# Summary of mean nearest-neighbour distance and band gap for crystals of space group R-3

Below are the mean nearest-neighbour distance and band gap of 12 crystals of space group R-3, as calculated using vdW-DF-cx in SIESTA.

| crystal | mean nearest-neighbour distance (Å) | band gap (eV) |
|---|---|---|
| LiNbCl6 | 2.3940 | 1.93 |
| TlMo6S8 | 2.4435 | 0.00 |
| BaTiO3 | 2.0571 | 3.52 |
| LiTaO3 | 1.9564 | 4.42 |
| ZrHf2S6 | 2.5389 | 0.67 |
| SrTiO3 | 2.0088 | 3.71 |
| ZrTa6 | 2.8251 | 0.00 |
| TiTa6 | 2.8269 | 0.00 |
| TaPb2BiO6 | 2.1472 | 1.90 |
| CrCl3 | 2.3372 | 1.59 |
| LiAsO3 | 1.8941 | 3.04 |
| LiNbO3 | 1.9430 | 3.84 |

There is a general tendency for the mean nearest-neighbour distance to be smaller where the band gap is larger. LiTaO3 and LiAsO3 are an exception: the band gap of LiTaO3 is larger (4.42 eV against 3.04 eV), but its mean nearest-neighbour distance of 1.9564 Å is larger than that of LiAsO3 (1.8941 Å). Splitting the table, the 6 crystals that contain oxygen give a mean band gap of 3.40 eV and the others 0.70 eV.